Here are 16 crystals of space group Cmmm. The columns show formation energies. These are calculated values. The method is r2SCAN, and the program is GPAW. One column is not computed: the mean atomic mass. It is taken from the formula.

```
crystal	formation energy (eV/atom)	mean atomic mass (u)
HfTa7N8	-1.0677	97.32
Ba3HfSn2S9	-1.4858	74.43
GePbO4	-1.3066	57.30
Cu5Pt	-0.1021	85.47
Al4RuMo	-0.3832	50.82
TiSnSe4	-0.6711	80.41
CrWO6	-1.7217	41.48
NbW5	-0.0292	168.68
InAg2Sn	0.0857	112.32
Hf3NbO8	-3.4108	63.03
ZnCdO2	-1.3526	52.45
TaWMo	-0.1061	153.58
K2PbPCl	-0.8007	70.36
TiNb7N8	-1.2281	50.64
IrRuO4	-1.0870	59.55
HfNb7N8	-1.2238	58.81
```

InAg2Sn has the highest formation energy in the table, at 0.0857 eV/atom. Hf3NbO8 has the lowest, at -3.4108 eV/atom. The formation energy and the mean atomic mass tend to rise together. A higher formation energy usually comes with a higher mean atomic mass. Some crystals may not follow. Al4RuMo and Ba3HfSn2S9 break this trend. Al4RuMo has the higher formation energy of the two, -0.3832 eV/atom against -1.4858 eV/atom. Yet its mean atomic mass is lower: 50.82 u against 74.43 u. TiNb7N8 and Hf3NbO8 likewise go against the tendency. The formation energy of TiNb7N8 is -1.2281 eV/atom, and that of Hf3NbO8 is -3.4108 eV/atom. The higher formation energy belongs to TiNb7N8. Even so, TiNb7N8 has the lower mean atomic mass. Its value is 50.64 u, compared with 63.03 u for Hf3NbO8. Group the crystals by whether they contain oxygen. The 5 that do average -1.7757 eV/atom in formation energy. The others average -0.6375 eV/atom.